Maximum shift of a host atom and outward shift of the neighbours across a set of arsenic vacancies

The workflow computed maximum shift of a host atom and outward shift of the neighbours for 12 arsenic vacancies. It used SevenNet-l3i5 as the method and SevenNet 0.13.0 as the program. The results are collected in the following table.

| crystal | crystal structure | defect | max. shift of a host atom (Å) | mean outward shift of neighbours (Å) |
|---|---|---|---|---|
| Ga8In2Sb5As5 | Cm | As vacancy (site 5 of 5), cell of 39 atoms | 1.30 | −0.433 |
| Al4SbAs3 | Amm2 | As vacancy (site 1 of 2), cell of 31 atoms | 0.97 | −0.263 |
| Al2SbAs | P-4m2 | As vacancy, cell of 31 atoms | 0.54 | −0.507 |
| Ga2AsN | R3m | As vacancy, cell of 27 atoms | 0.52 | −0.294 |
| Al2AsP | P3m1 | As vacancy, cell of 35 atoms | 0.40 | −0.217 |
| In3Sb2As | I-4m2 | As vacancy, cell of 29 atoms | 0.19 | −0.098 |
| CoAs2 | P2_1/c | As vacancy (site 2 of 2), cell of 35 atoms | 0.17 | 0.106 |
| In2AsP | R3m | As vacancy, +3% biaxial strain in the (0001) plane, cell of 27 atoms | 0.16 | −0.063 |
| Al2Ga5As5P2 | R3m | As vacancy (site 4 of 5), cell of 41 atoms | 0.14 | −0.104 |
| MnPdAs | P-62m | As vacancy (next to 3 Mn and 6 Pd), cell of 26 atoms | 0.13 | −0.111 |
| CaCo2As2 | I4/mmm | As vacancy, cell of 24 atoms | 0.07 | −0.001 |
| GaAs | zinc blende | As vacancy, cell of 31 atoms | 0.03 | −0.032 |

The maximum shift of a host atom is largest for the As vacancy in Ga8In2Sb5As5 (1.30 Å) and smallest for the As vacancy in GaAs (0.03 Å). The maximum shift of a host atom and the outward shift of the neighbours mostly move in opposite directions. Where the maximum shift of a host atom is larger, the outward shift of the neighbours is usually smaller. The As vacancy in CoAs2 and the As vacancy in MnPdAs are an example of an exception. Although the maximum shift of a host atom of the As vacancy in CoAs2 is larger, at 0.17 Å against 0.13 Å, its outward shift of the neighbours is larger, at 0.106 Å against −0.111 Å. Consider the 4 crystals that contain antimony. Their maximum shift of a host atom averages 0.75 Å. The remaining crystals average 0.20 Å.